Reflectance at 589 nm and extinction coefficient at 193 nm in a set of crystals that contain sulfur

The reflectance at 589 nm and extinction coefficient at 193 nm shown below were not measured but calculated, with r2SCAN (shifted to the HSE12 gap) in VASP, for 7 crystals that contain sulfur. The mean atomic mass is listed only for comparison, since it can be found from the formula without any calculation.

| crystal | structure | reflectance at 589 nm (%) | extinction coefficient at 193 nm | mean atomic mass (u) |
|---|---|---|---|---|
| Cu2HgGeTeS3 | Cm | 29.81 | 1.728 | 78.0 |
| Ga2TeSeS | Cc | 19.70 | 1.827 | 75.6 |
| AlGa3Te2Se2S2 | P1 | 19.15 | 1.825 | 71.3 |
| AlGaTeSeS | Cc | 18.15 | 1.846 | 67.1 |
| Cu2HgGeS4 | I-42m | 26.18 | 1.435 | 66.1 |
| Al3GaTe2Se2S2 | P1 | 17.44 | 1.863 | 62.8 |
| Al2TeSeS | Cc | 17.14 | 1.950 | 58.5 |

Reading down the column, we find that the extinction coefficient at 193 nm is highest for Al2TeSeS, at 1.950, and lowest for Cu2HgGeS4, at 1.435. There is a clear inverse trend between the extinction coefficient at 193 nm and the reflectance at 589 nm. On the whole, the crystals with a higher extinction coefficient at 193 nm show a lower reflectance at 589 nm. Not every pair follows the trend, however. Cu2HgGeTeS3 has a higher extinction coefficient at 193 nm than Cu2HgGeS4, with 1.728 compared with 1.435, but its reflectance at 589 nm of 29.81 % is higher than the 26.18 % of Cu2HgGeS4.

A calculation of this kind does not reveal whether each crystal can be made in practice, and some of the crystals here exist only on paper.